The table below lists maximum shift of a host atom, defect formation energy and outward shift of the neighbours for 12 nitrogen vacancies. These are calculated values, obtained with r2SCAN using the unnamed code.

| crystal | crystal structure | defect | max. shift of a host atom (Å) | defect formation energy (eV) | mean outward shift of neighbours (Å) |
|---|---|---|---|---|---|
| ScN | rock salt | N vacancy, cell of 53 atoms | 0.083 | −0.55 | 0.08 |
| Ti3Nb2CN4 | Cm | N vacancy (site 3 of 4), cell of 29 atoms | 0.117 | 2.73 | 0.08 |
| Nb2CN | Imm2 | N vacancy, cell of 31 atoms | 0.050 | 3.61 | 0.05 |
| ZrHfTi4N6 | C2/m | N vacancy (next to 1 Hf, 3 Ti and 2 Zr), cell of 23 atoms | 0.083 | 3.20 | 0.04 |
| Hf3Ge3N8 | Imm2 | N vacancy (next to 3 Ge and 1 Hf), cell of 27 atoms | 0.173 | 1.98 | 0.03 |
| ZrTi2N3 | I4/mmm | N vacancy (next to 2 Ti and 4 Zr), cell of 29 atoms | 0.059 | 3.32 | 0.03 |
| Ta2Nb3N5 | P-6m2 | N vacancy (site 3 of 3), cell of 39 atoms | 0.026 | 4.89 | 0.01 |
| Al2In2P3N | P3m1 | N vacancy, cell of 31 atoms | 0.479 | 0.92 | −0.03 |
| BaCuN | C2/c | N vacancy (site 2 of 2), cell of 35 atoms | 0.126 | 1.96 | −0.05 |
| Ga6PN5 | Cm | N vacancy (site 2 of 5), cell of 23 atoms | 0.404 | 3.20 | −0.09 |
| Si2GeN4 | P1 | N vacancy (site 9 of 16), cell of 27 atoms | 0.185 | 4.59 | −0.09 |
| SrN6 | Fddd | N vacancy (3-fold site), cell of 55 atoms | 0.596 | 0.68 | −0.58 |

The largest maximum shift of a host atom in the table belongs to the N vacancy in SrN6 (0.596 Å), and the smallest to the N vacancy in Ta2Nb3N5 (0.026 Å). The outward shift of the neighbours and the maximum shift of a host atom broadly run in opposite directions here. A larger outward shift of the neighbours usually means a smaller maximum shift of a host atom, though not in every case. The trend does not hold everywhere. The N vacancy in Ti3Nb2CN4 has a larger outward shift of the neighbours than the N vacancy in Ta2Nb3N5 (0.08 Å vs. 0.01 Å), and still its maximum shift of a host atom (0.117 Å) is larger than that of the N vacancy in Ta2Nb3N5 (0.026 Å). The 3 crystals that contain niobium have a mean maximum shift of a host atom of 0.064 Å, while the rest average 0.243 Å. For clarity, these are neutral defects, and the energies assume atoms are exchanged with the pure elements.